# Table of distance to the site's neighbours and density of states near the Fermi level for point defects in crystals that contain arsenic

The table lists distance to the site's neighbours and density of states near the Fermi level for 9 point defects in crystals that contain arsenic. I calculated every value with r2SCAN, running VASP.

\begin{tabular}{lrrrr}
\hline
crystal & crystal structure & defect & mean distance to neighbours (Å) & DOS within 0.4 eV of the Fermi level (states/eV per atom) \\
\hline
YAs & rock salt & Sb-doped, cell of 32 atoms & 3.00 & 0.08 \\
Hf2SiAs3 & P-4m2 & 25\% Zr & 2.81 & 0.28 \\
Sr2Sc2As2C & P-6m2 & Ge-doped, cell of 28 atoms & 2.72 & 0.29 \\
ThSc3As4 & Pm-3m & Ta-doped, cell of 32 atoms & 2.67 & 0.27 \\
MoSiAs & P4/nmm & Al-doped, cell of 24 atoms & 2.57 & 0.49 \\
Ga2AsN & R3m & S-doped, cell of 28 atoms & 2.53 & 0.10 \\
BaRh2As2 & I4/mmm & 10\% Ru & 2.41 & 0.61 \\
CsCo2As2 & I4/mmm & Ni-doped, cell of 25 atoms & 2.32 & 0.59 \\
B4AsN3 & P3m1 & 8.33\% C & 1.62 & 0.03 \\
\hline
\end{tabular}

Of all the crystals here, BaRh2As2 with 10% Ru has the highest density of states near the Fermi level (0.61 states/eV per atom) and B4AsN3 with 8.33% C the lowest (0.03 states/eV per atom). No clear link shows up between the density of states near the Fermi level and the distance to the site's neighbours in this set.